## Crystals of space group P6_3mc that contain carbon compared by density, formation energy and lattice parameter c

For 6 crystals of space group P6_3mc that contain carbon, the density, formation energy and lattice parameter c were calculated with LDA in Quantum ESPRESSO 7.5. The results are listed in the table below.

| crystal | density (g/cm³) | formation energy (eV/atom) | c (Å) |
|---|---|---|---|
| OsBC | 13.9 | 0.49 | 7.8615 |
| TaSiC2 | 8.1 | 0.11 | 10.9036 |
| HfSiC2 | 7.5 | -0.05 | 10.6474 |
| TiGeC2 | 4.9 | 0.23 | 10.7645 |
| ZrSiC2 | 4.6 | 0.01 | 10.7519 |
| TiSiC2 | 3.7 | -0.10 | 10.1794 |

No crystal in the table exceeds the lattice parameter c of TaSiC2, which is 10.9036 Å, and none falls below that of OsBC, which is 7.8615 Å. In this set of crystals, formation energy and lattice parameter c appear to be unrelated. The members of the series TiSiC2 10.1794 Å, ZrSiC2 10.7519 Å, HfSiC2 10.6474 Å differ in a single element, taken from successive periods of one group. Their lattice parameters c go up at some steps and down at others.